## Table of elastic constant C33 and shear modulus for crystals of space group P4/mmm

Below are 19 crystals of space group P4/mmm with their elastic constant C33 and shear modulus, all computed with PBEsol using VASP.

```
crystal      C33 (GPa)  shear modulus (GPa)
LaMg7               50                23.60
Cd2Rh              182                46.36
Ta3Ru2W            430                93.74
Ca2AsH             105                33.33
MnAl2              307                77.77
Ba2TiTaO6          318               110.05
Fe6CoPt            285                90.18
MgZn                57                17.21
CsZn4AsP2           58                25.62
SrCaLi2H6          126                52.66
Ba2ZrPbO6          272                81.98
TaNbTl2O6          383               104.85
CsCd4P3             44                17.93
ZrMoC2             661               189.02
BaSrH4              63                21.06
Sr2HfNbO6          366                93.41
TiTaGe2            350                54.39
ZrSnPb2O6          302                83.11
Rb4KNaAu2O2         48                11.62
```

A higher elastic constant C33 generally goes with a higher shear modulus here, though not in every case. Not every pair fits. Although the elastic constant C33 of TiTaGe2 is higher than that of Fe6CoPt (350 GPa, 285 GPa), its shear modulus, 54.39 GPa, is lower than the 90.18 GPa of Fe6CoPt.

Compared with Ba2TiTaO6, Ta3Ru2W too combines a higher elastic constant C33 (430 GPa against 318 GPa) with a lower shear modulus (93.74 GPa against 110.05 GPa). The highest elastic constant C33 belongs to ZrMoC2, at 661 GPa, and the lowest elastic constant C33 to CsCd4P3, at 44 GPa. Averaged over the 3 crystals that contain zirconium, the elastic constant C33 is 412 GPa, against 198 GPa for the rest.

These results say nothing about whether every crystal listed can be made. Some have only been proposed on paper.